For 13 crystals of space group Cmmm, the maximum atomic spin moments were computed with PBEsol, using FLEUR. The results are given in the table. Structural relaxation was done beforehand with r2SCAN. Keep in mind that the mean atomic mass is taken from the formula and is not an outcome of the calculations.

| crystal | mean atomic mass (u) | max. spin moment of an atom (μB) |
|---|---|---|
| Mn3Cd2Re3Ge4 | 103.2 | 2.8 |
| Al4CoPtIr2 | 93.3 | 0.8 |
| Al4CoPtRh2 | 71.0 | 0.8 |
| Al4CoPtRu2 | 70.5 | 0.2 |
| Fe2Ni9Pt | 69.6 | 2.9 |
| Mn2Ni9Pt | 69.4 | 3.2 |
| InFe5 | 65.7 | 2.6 |
| Al4CoCu2Pt | 61.1 | 0.6 |
| GaFe5 | 58.2 | 2.4 |
| ZrHf2VO8 | 52.3 | 0.9 |
| FeSbO4 | 40.3 | 3.9 |
| Nb3VO8 | 38.1 | 1.9 |
| NbVO4 | 34.6 | 1.5 |

The maximum atomic spin moment is largest for FeSbO4 (3.9 μB) and smallest for Al4CoPtRu2 (0.2 μB). In this table there is no clear relation between the maximum atomic spin moment and the mean atomic mass. Of the crystals in the table, 4 contain aluminium. Their mean maximum atomic spin moment is 0.6 μB, while the others average 2.5 μB.